Density of states near the Fermi level, maximum atomic spin moment and density across crystals of three elements

These are calculated values, not measured ones: density of states near the Fermi level, maximum atomic spin moment and density for 8 crystals of three elements, computed with PBE using VASP. PBE usually gives volumes slightly larger than measured, and so densities slightly too low.

| crystal | structure | DOS within 0.2 eV of the Fermi level (states/eV per atom) | max. spin moment of an atom (μB) | density (g/cm³) |
|---|---|---|---|---|
| MnCoSn4 | I422 | 0.7 | 2.68 | 8.372 |
| Co4GeBi | P-6m2 | 1.2 | 0.89 | 10.649 |
| Co3Cu5Ru2 | P-6m2 | 0.8 | 1.39 | 9.534 |
| FeNi2Pt | P4mm | 1.2 | 2.81 | 12.247 |
| TiTaO4 | Cmmm | 0.5 | 0.51 | 7.072 |
| LaMnO3 | cubic perovskite | 0.2 | 3.31 | 6.767 |
| CoCuAg2 | R3m | 0.7 | 1.76 | 9.486 |
| CoAg2Sn | Pm | 0.8 | 1.48 | 9.392 |

LaMnO3 has the largest maximum atomic spin moment in the table at 3.31 μB, and TiTaO4 the smallest maximum atomic spin moment at 0.51 μB. Sorting by density of states near the Fermi level does not put the maximum atomic spin moment in any recognizable order.